Crystals of space group P-4m2: shear modulus, minimum optical phonon frequency, bulk modulus and Poisson's ratio

For 15 crystals of space group P-4m2 the table gives shear modulus, minimum optical phonon frequency, bulk modulus and Poisson's ratio. The numbers were calculated with PET-OMAD-S, run in UPET.

| crystal | shear modulus (GPa) | min. optical phonon at Γ (cm⁻¹) | bulk modulus (GPa) | Poisson's ratio |
|---|---|---|---|---|
| Ga3InB2P6 | 54.3 | 51.29 | 97.82 | 0.266 |
| Si2GeC | 64.0 | 178.24 | 122.99 | 0.278 |
| Ga3InP4 | 38.4 | 60.70 | 74.07 | 0.279 |
| GaInAs2 | 29.2 | 53.43 | 57.86 | 0.284 |
| Si5Sn3 | 31.7 | 54.26 | 63.54 | 0.286 |
| Na2InCuP2 | 21.6 | 74.83 | 44.28 | 0.290 |
| AlInP2 | 33.8 | 88.70 | 73.48 | 0.300 |
| TiAlN2 | 79.8 | 268.20 | 195.13 | 0.320 |
| CsKMgSe2 | 9.9 | 56.96 | 26.52 | 0.334 |
| ZnCd3Te4 | 15.6 | 34.25 | 41.90 | 0.334 |
| CsKMgTe2 | 7.4 | 53.14 | 20.72 | 0.341 |
| GaIn3As2N2 | 29.7 | 27.54 | 85.49 | 0.344 |
| NaAgHgTe2 | 12.3 | 31.71 | 37.15 | 0.351 |
| CsKMgS2 | 10.0 | 43.91 | 30.65 | 0.352 |
| Ni2NCl | 14.1 | 131.92 | 95.02 | 0.429 |

Sort by bulk modulus and the shear modulus mostly climbs along, though a few crystals step out of line. Take Ni2NCl and Si5Sn3: the bulk modulus is higher for Ni2NCl (95.02 GPa against 63.54 GPa), but the shear modulus is lower (14.1 GPa against 31.7 GPa). A further case that does not fit is GaIn3As2N2 against AlInP2. Here GaIn3As2N2 has the higher bulk modulus, 85.49 GPa to 73.48 GPa, but its shear modulus is lower, 29.7 GPa to 33.8 GPa. Down one group, CsKMgS2 30.65 GPa, CsKMgSe2 26.52 GPa, CsKMgTe2 20.72 GPa, the bulk modulus decreases each time.